### Computed distance to the site's neighbours and density of states near the Fermi level of point defects in crystals that contain caesium

The following data cover 6 point defects in crystals that contain caesium. For each, the table gives the distance to the site's neighbours and density of states near the Fermi level, calculated with PBE in VASP.

| crystal | crystal structure | defect | mean distance to neighbours (Å) | DOS within 0.4 eV of the Fermi level (states/eV per atom) |
|---|---|---|---|---|
| Cs2BaHfS4 | P-3m1 | Sc-doped, cell of 32 atoms | 2.6635 | 0.6 |
| CsMn2P2 | I4/mmm | Se-doped, cell of 25 atoms | 2.4000 | 0.7 |
| CsOs2O6 | Fd-3m | Rb-doped, cell of 36 atoms | 3.1607 | 0.6 |
| Cs3Y3N2 | P-62m | S-doped, cell of 24 atoms | 2.7922 | 1.1 |
| CsAgF3 | I4/mcm | 16.7% Cl | 2.4072 | 0.2 |
| Cs2TiPS | Pmmm | Si-doped, cell of 25 atoms | 2.6568 | 0.6 |

Knowing the distance to the site's neighbours of a crystal here tells one little about its density of states near the Fermi level. The distance to the site's neighbours hardly differs between Se-doped CsMn2P2 and CsAgF3 with 16.7% Cl, at 2.4000 Å and 2.4072 Å. Their densities of states near the Fermi level, 0.7 states/eV per atom and 0.2 states/eV per atom, differ clearly. Of the crystals listed, Rb-doped CsOs2O6 has the largest distance to the site's neighbours, at 3.1607 Å, and Se-doped CsMn2P2 has the smallest distance to the site's neighbours, at 2.4000 Å.